Films with (11-20) faces: ionisation energy and electron affinity

So we have 12 films with (11-20) faces. For each, the table shows the ionisation energy and electron affinity, calculated with AM05. The code was SIESTA. Structures first, then these numbers. The structures were relaxed with PBE.

```
crystal           crystal structure    film  ionisation energy (eV)  electron affinity (eV)
NbSiC2(11-20)                   R3m   6.4 Å                   3.884                    3.86
Li3LaSeC(11-20)                P3m1   4.0 Å                   2.625                    1.80
Cd4SeS3(11-20)                 P3m1   6.4 Å                   5.994                    3.87
Al4SbAs2P(11-20)                R3m   6.1 Å                   4.919                    4.88
CdZnS2(11-20)                  P3m1   6.0 Å                   6.110                    3.63
Al2BiAs(11-20)                 P3m1  10.7 Å                   4.374                    3.58
Ga3SbAs2(11-20)                P3m1   6.3 Å                   4.793                    4.46
AlAuO2(11-20)              P6_3/mmc   4.4 Å                   5.103                    4.16
In3As2P(11-20)                 P3m1   4.3 Å                   5.148                    3.38
MgCdSe2(11-20)                 P3m1   8.6 Å                   6.103                    3.88
Ga5SbAs4(11-20)                 R3m   6.2 Å                   4.826                    4.48
Al5As3P2(11-20)                 R3m   6.0 Å                   5.255                    4.99
```

For the ionisation energy, the two ends are CdZnS2(11-20) at 6.110 eV and Li3LaSeC(11-20) at 2.625 eV. What about the electron affinity and the ionisation energy? In this table I don't see a clear link between them.